**Exercise: longitudinal speed of sound, shear modulus, density and minimum optical phonon frequency for a set of crystals of three elements**

We calculated the longitudinal speed of sound, shear modulus, density and minimum optical phonon frequency for 10 crystals of three elements with PET-OMat-S in UPET. The results are given in the table.

```json
[
  {"crystal": "Zn3Ga2Ag3", "structure": "Pmm2", "longitudinal speed of sound (km/s)": 3.46, "shear modulus (GPa)": 20.39, "density (g/cm³)": 8.2, "min. optical phonon at Γ (cm⁻¹)": 42},
  {"crystal": "YCdPt", "structure": "I4mm", "longitudinal speed of sound (km/s)": 3.48, "shear modulus (GPa)": 29.75, "density (g/cm³)": 10.2, "min. optical phonon at Γ (cm⁻¹)": 81},
  {"crystal": "ScPd7As2", "structure": "I4/mmm", "longitudinal speed of sound (km/s)": 4.54, "shear modulus (GPa)": 42.47, "density (g/cm³)": 9.3, "min. optical phonon at Γ (cm⁻¹)": 67},
  {"crystal": "FeNi2Pt", "structure": "R-3m", "longitudinal speed of sound (km/s)": 5.02, "shear modulus (GPa)": 81.10, "density (g/cm³)": 12.2, "min. optical phonon at Γ (cm⁻¹)": 72},
  {"crystal": "Ti3Cu7Mo3", "structure": "R3m", "longitudinal speed of sound (km/s)": 5.20, "shear modulus (GPa)": 45.73, "density (g/cm³)": 8.2, "min. optical phonon at Γ (cm⁻¹)": 84},
  {"crystal": "NbPbO3", "structure": "cubic perovskite", "longitudinal speed of sound (km/s)": 5.55, "shear modulus (GPa)": 60.61, "density (g/cm³)": 8.3, "min. optical phonon at Γ (cm⁻¹)": 36},
  {"crystal": "FeCoNi2", "structure": "P4mm", "longitudinal speed of sound (km/s)": 5.59, "shear modulus (GPa)": 72.87, "density (g/cm³)": 8.7, "min. optical phonon at Γ (cm⁻¹)": 124},
  {"crystal": "TiCo3C", "structure": "Pm-3m", "longitudinal speed of sound (km/s)": 6.43, "shear modulus (GPa)": 66.18, "density (g/cm³)": 7.4, "min. optical phonon at Γ (cm⁻¹)": 114},
  {"crystal": "SiTeO4", "structure": "Cmmm", "longitudinal speed of sound (km/s)": 7.42, "shear modulus (GPa)": 88.32, "density (g/cm³)": 5.4, "min. optical phonon at Γ (cm⁻¹)": -100},
  {"crystal": "B4AsP3", "structure": "I-42m", "longitudinal speed of sound (km/s)": 9.59, "shear modulus (GPa)": 139.61, "density (g/cm³)": 3.6, "min. optical phonon at Γ (cm⁻¹)": 256}
]
```

At one end of the range stood FeNi2Pt, with a density of 12.2 g/cm³, the highest density in the table. At the other end stood B4AsP3, with 3.6 g/cm³. When the crystals were compared by longitudinal speed of sound and by density, a higher longitudinal speed of sound was mostly matched by a lower density. Comparing FeNi2Pt with Zn3Ga2Ag3 gave a counterexample. The longitudinal speed of sound of FeNi2Pt, 5.02 km/s, was higher than that of Zn3Ga2Ag3, 3.46 km/s, whereas its density, 12.2 g/cm³, was higher than the 8.2 g/cm³ found for Zn3Ga2Ag3. Another departure appeared when FeCoNi2 was compared with Ti3Cu7Mo3. Although FeCoNi2 had a higher longitudinal speed of sound (5.59 km/s versus 5.20 km/s), the density we obtained for it, 8.7 g/cm³, was higher than that of Ti3Cu7Mo3, which was 8.2 g/cm³. The negative entries in the table were imaginary frequencies written as negative numbers. They showed that the structure was not stable in this form.